Here I collect 16 films that contain carbon together with their electron affinity and ionisation energy. All values come from my own PBEsol calculations in VASP. For the structures I relied on a prior relaxation with PBE, a separate method from the one behind these numbers.

```
crystal,crystal structure,film,electron affinity (eV),ionisation energy (eV)
BaHfCCl(11-20),R3m,7.1 Å,1.804,1.83
BaCd2TeC(11-20),P3m1,4.4 Å,2.779,3.47
Sc2SeC(11-20),R-3m,7.0 Å,3.343,4.03
Al4C3(11-20),R-3m,6.7 Å,3.371,4.79
TiC(110),zinc blende,10.0 Å,3.432,3.67
Si4Ge2SnC3(11-20),R3m,3.5 Å,4.110,4.69
Si2Ge2SnC(100),Imm2,3.8 Å,4.134,4.94
GeSn2C(11-20),P3m1,3.9 Å,4.179,4.22
Ge5SnC2(11-20),–,"7 Å, Sn at the surface",4.198,4.22
Al2CS(11-20),R-3m,6.4 Å,4.295,4.73
Si2GeC(11-20),P3m1,6.9 Å,4.361,4.44
SiGe2Pb3C6(10-10),P31m,5.2 Å,4.425,4.51
SnGeSiC(11-20),P3m1,7.5 Å,4.454,4.59
Si3C(11-20),P3m1,6.8 Å,4.551,4.71
LiBC5(010),Amm2,11.5 Å,5.017,5.25
SiC(10-10),NiAs type,5.0 Å,5.832,5.86
```

If I compare two crystals from the table, the one with the larger electron affinity more often than not has the higher ionisation energy. Compare Si2GeC(11-20) and Al4C3(11-20). The electron affinity is 4.361 eV for Si2GeC(11-20) and 3.371 eV for Al4C3(11-20), the ionisation energy 4.44 eV and 4.79 eV. Here the crystal with the larger electron affinity has the lower ionisation energy, contrary to the trend. The 7 crystals that contain silicon have a mean ionisation energy of 4.82 eV, the others one of 4.02 eV. The ionisation energy ranges from 1.83 eV for BaHfCCl(11-20) up to 5.86 eV for SiC(10-10).